The table below lists density of states near the Fermi level and maximum atomic spin moment for 9 point defects in crystals that contain iron, calculated with LDA in GPAW. All calculations use structures relaxed previously with r2SCAN.

```
crystal	crystal structure	defect	DOS within 0.4 eV of the Fermi level (states/eV per atom)	max. spin moment of an atom (μB)
Al3Fe2	I4/mmm	Al-on-Fe antisite, cell of 25 atoms	0.62	0.0
TiFe2Sn	Heusler	Sn vacancy, cell of 31 atoms	1.06	1.6
ZrFe2	cubic Laves	Zr vacancy, cell of 23 atoms	1.06	1.9
Al3Fe5	Im-3m	Fe vacancy (next to 8 Fe), cell of 31 atoms	1.04	2.3
Fe	bcc	Ta-doped, cell of 32 atoms	0.96	2.3
GaFe3	Fm-3m	Zn-doped, cell of 32 atoms	1.07	2.3
Fe3Ge	Fm-3m	Si-doped, cell of 32 atoms	0.97	2.5
MnFeCo3Ni3	P4mm	16.7% Pd	1.34	2.7
NbFeF6	Fm-3m	Fe-on-Nb antisite, cell of 32 atoms	0.57	3.9
```

Density of states near the Fermi level ranges from 0.57 states/eV per atom for the Fe-on-Nb antisite in NbFeF6 to 1.34 states/eV per atom for MnFeCo3Ni3 with 16.7% Pd. There is no discernible trend of maximum atomic spin moment with density of states near the Fermi level among these entries.